### Crystals of the WC type: calculated density and lattice parameter a

Calculated values of the density and lattice parameter a are presented for 11 crystals of the WC type. The calculations were carried out with VASP at the PBE+D3(BJ) level. Unlike the other columns, the mean atomic mass is determined by the formula and not by calculation.

| crystal | density (g/cm³) | a (Å) | mean atomic mass (u) |
|---|---|---|---|
| SiC | 3.764 | 2.829 | 20.0 |
| BP | 3.464 | 2.981 | 20.9 |
| GaN | 6.885 | 2.955 | 41.9 |
| MoN | 9.150 | 2.850 | 55.0 |
| InN | 8.084 | 3.230 | 64.4 |
| CdS | 5.826 | 3.731 | 72.2 |
| GaAg | 8.797 | 2.971 | 88.8 |
| CdSe | 6.792 | 3.917 | 95.7 |
| InAg | 9.141 | 3.193 | 111.3 |
| BiP | 8.257 | 3.862 | 120.0 |
| LuTe | 9.388 | 3.951 | 151.3 |

In broad terms, the mean atomic mass tends to be higher where the lattice parameter a is larger. Comparing BP with MoN illustrates a departure from the trend. With a lattice parameter a of 2.981 Å against 2.850 Å, BP might be expected to follow the pattern, yet its mean atomic mass of 20.9 u is lower than the 55.0 u found for MoN. The mean lattice parameter a is 3.012 Å for the 3 crystals that contain nitrogen and 3.429 Å for all others.